Calculated density, volume per atom and formation energy of crystals of space group R3m

For 15 crystals of space group R3m, the density, volume per atom and formation energy were calculated with PBE in CP2K. The results follow. The mean atomic mass is not a computed result. It follows from the chemical formula.

```
crystal     density (g/cm³)  volume per atom (Å³)  mean atomic mass (u)  formation energy (eV/atom)
MgSiN2                  3.0                11.193                 20.10                     -0.7749
Al2CO                   2.9                11.577                 20.49                     -1.0737
Si7C                    2.4                17.845                 26.08                      0.2315
GaAlN2                  4.6                11.271                 31.18                     -0.9560
KNbO3                   4.4                13.574                 36.00                     -2.5109
TiNb4C2N3               7.4                10.898                 48.55                     -0.9780
Co2NiPtSi8              6.0                13.819                 49.69                     -0.3904
HfSiC2                  7.2                13.219                 57.65                     -0.0893
CuInS2                  4.9                20.384                 60.62                     -0.4524
GeSb2P2I2               5.3                28.019                 90.27                      0.0741
Sb3As5                  5.9                26.139                 92.49                      0.0145
SnSb2P2I2               5.4                29.524                 96.85                      0.0571
VGe2Pb                  7.5                22.368                100.85                      0.3257
PbSb2P2I2               6.1                29.789                109.50                      0.0777
Hg2BiCl                 7.0                38.549                161.40                     -0.1437
```

The formation energy ranges from -2.5109 eV/atom for KNbO3 to 0.3257 eV/atom for VGe2Pb. Where the formation energy is higher, the volume per atom is mostly larger too. The trend does not hold for Si7C against Hg2BiCl. Although Si7C has a higher formation energy, 0.2315 eV/atom compared with -0.1437 eV/atom, its volume per atom of 17.845 Å³ is smaller than the 38.549 Å³ of Hg2BiCl. For the 4 entries that contain antimony, the mean formation energy comes to 0.0559 eV/atom. For the rest it is -0.6193 eV/atom.